## Densities of states near the Fermi level of crystals that contain scandium

The following 9 crystals that contain scandium were calculated with PBE in CP2K 2026.2, and the table reports their densities of states near the Fermi level. The crystal structures used here had previously been relaxed with LDA. Unlike the other columns, the mean atomic mass is obtained from the formula rather than from the calculations.

```
crystal              DOS within 0.2 eV of the Fermi level (states/eV per atom)  mean atomic mass (u)
La2ScFeSe6 (P4/mmm)                                                        1.0                  85.2
La3Sc (P6_3/mmc)                                                           1.3                 115.4
YSc4N5 (R-3m)                                                              0.0                  33.9
Sc2ZrAs2Se2 (Pmmm)                                                         0.4                  69.8
ScTa2Fe (P4/mmm)                                                           0.9                 115.7
RbScCuN2 (P-4m2)                                                           0.7                  44.4
Sc2VN3 (P-3m1)                                                             0.3                  30.5
Mg3Sc3Tl2 (Amm2)                                                           0.8                  77.1
La2ScFeO6 (P4/mmm)                                                         0.4                  47.5
```

A higher mean atomic mass usually goes with a higher density of states near the Fermi level in this table. One departure concerns Sc2ZrAs2Se2 and RbScCuN2. The mean atomic mass is 69.8 u for Sc2ZrAs2Se2 and 44.4 u for RbScCuN2, while the density of states near the Fermi level is 0.4 states/eV per atom and 0.7 states/eV per atom respectively, so the density of states near the Fermi level of Sc2ZrAs2Se2 is lower despite the higher mean atomic mass. Splitting the table by whether the crystals contain nitrogen gives mean densities of states near the Fermi level of 0.3 states/eV per atom for those 3 and 0.8 states/eV per atom for the rest. The highest density of states near the Fermi level in the table belongs to La3Sc (1.3 states/eV per atom), and the lowest to YSc4N5 (0.0 states/eV per atom).